**Table of mean nearest-neighbour distance and density for crystals of three elements**

The table holds calculated mean nearest-neighbour distance and density. It covers 13 crystals of three elements. The calculations used PET-OMAD-S+D3(BJ) in UPET. The mean atomic mass is taken directly from the formula.

| crystal | structure | mean atomic mass (u) | mean nearest-neighbour distance (Å) | density (g/cm³) |
|---|---|---|---|---|
| AlIn2Sb3 | P3m1 | 103.65 | 2.708 | 5.5 |
| WMoS4 | P-6m2 | 68.01 | 2.384 | 6.9 |
| PbTiO3 | cubic perovskite | 60.61 | 2.108 | 8.5 |
| CsCdF3 | cubic perovskite | 60.46 | 2.399 | 5.8 |
| LaOF | P4/nmm | 57.97 | 2.477 | 5.9 |
| AlB3As4 | P-43m | 44.89 | 2.139 | 4.8 |
| MgZn4S5 | R3m | 44.61 | 2.307 | 3.8 |
| Y3Ge6N11 | P4bm | 42.83 | 1.900 | 5.6 |
| InAlN2 | Pmc2_1 | 42.45 | 1.949 | 5.6 |
| AlInO3 | R3m | 37.96 | 1.930 | 5.9 |
| Al4AsP3 | P-43m | 34.47 | 2.364 | 2.8 |
| Sc2GaN3 | I4/mmm | 33.61 | 2.131 | 5.4 |
| MgH6C2 | P2_1/c | 6.04 | 1.224 | 1.3 |

The mean atomic mass and the mean nearest-neighbour distance tend to rise together. A higher mean atomic mass usually comes with a larger mean nearest-neighbour distance. Not every pair fits. For PbTiO3 the mean atomic mass is 60.61 u and the mean nearest-neighbour distance is 2.108 Å. For Al4AsP3 they are 34.47 u and 2.364 Å. The mean nearest-neighbour distance of PbTiO3 is smaller, although its mean atomic mass is higher. The mean nearest-neighbour distance is largest for AlIn2Sb3, 2.708 Å, and smallest for MgH6C2, 1.224 Å.